## Mean nearest-neighbour distance, transverse speed of sound and Poisson's ratio of crystals that contain sulfur

These 9 crystals that contain sulfur are listed with their mean nearest-neighbour distance, transverse speed of sound and Poisson's ratio, which we calculated with WC in SIESTA 5.4.2.

```
crystal    structure  mean nearest-neighbour distance (Å)  transverse speed of sound (km/s)  Poisson's ratio
SrS2          I4/mcm                                 2.45                               2.9            0.264
AlInS3           R3c                                 2.43                               3.1            0.304
InTlAg2S4        I-4                                 2.51                               1.6            0.398
CuInS2         P-4m2                                 2.35                               2.3            0.343
RbYS2           R-3m                                 2.88                               2.8            0.240
ScS        rock salt                                 2.58                               4.0            0.274
Pb2SO           R-3m                                 2.71                               2.0            0.315
FeRuS4          P2/m                                 2.24                               4.7            0.215
PbS        rock salt                                 2.97                               2.1            0.271
```

Poisson's ratio and transverse speed of sound roughly move against each other: where the Poisson's ratio is higher, the transverse speed of sound is mostly lower. Compare ScS and RbYS2. The Poisson's ratio of ScS is higher (0.274 against 0.240), but its transverse speed of sound is higher (4.0 km/s against 2.8 km/s). The Poisson's ratio barely separates ScS (0.274) from PbS (0.271). The transverse speed of sound does: 4.0 km/s against 2.1 km/s.